Calculated volume per atom and density of crystals of space group P3m1

The table lists the volume per atom and density of 12 crystals of space group P3m1, calculated with PBE in Quantum ESPRESSO. The mean atomic mass is simply worked out from the formula, not obtained from the calculations.

\begin{tabular}{lrrr}
\hline
crystal & volume per atom (Å³) & density (g/cm³) & mean atomic mass (u) \\
\hline
AlInBN3 & 10.76 & 5.0 & 32 \\
Al2GaAsN2 & 14.60 & 4.3 & 38 \\
HfSi3C4 & 11.90 & 5.4 & 39 \\
Al3InAsN3 & 14.61 & 4.4 & 39 \\
Zn3CdO4 & 13.40 & 5.8 & 47 \\
GaAgO2 & 13.95 & 6.2 & 52 \\
GaSbN2 & 16.90 & 5.4 & 55 \\
La3YO6 & 15.97 & 6.3 & 60 \\
Zr3Hf2VN6 & 11.44 & 9.3 & 64 \\
SiGe7 & 23.32 & 4.8 & 67 \\
Cd3Hg3Se2S4 & 27.79 & 6.1 & 102 \\
Hg4Te2SeS & 32.90 & 7.4 & 146 \\
\hline
\end{tabular}

With 32.90 Å³, the volume per atom of Hg4Te2SeS is the largest in the table. The volume per atom of AlInBN3, 10.76 Å³, is the smallest. There is a general trend in the table. When the mean atomic mass is higher, the volume per atom is in most cases larger as well.

The trend does not hold for Zr3Hf2VN6 and Al3InAsN3. Although Zr3Hf2VN6 has the higher mean atomic mass, 64 u compared with 39 u, its volume per atom of 11.44 Å³ is smaller than that of Al3InAsN3, 14.61 Å³. The 5 crystals that contain nitrogen have a mean volume per atom of 13.66 Å³. For the others, the mean is 19.89 Å³.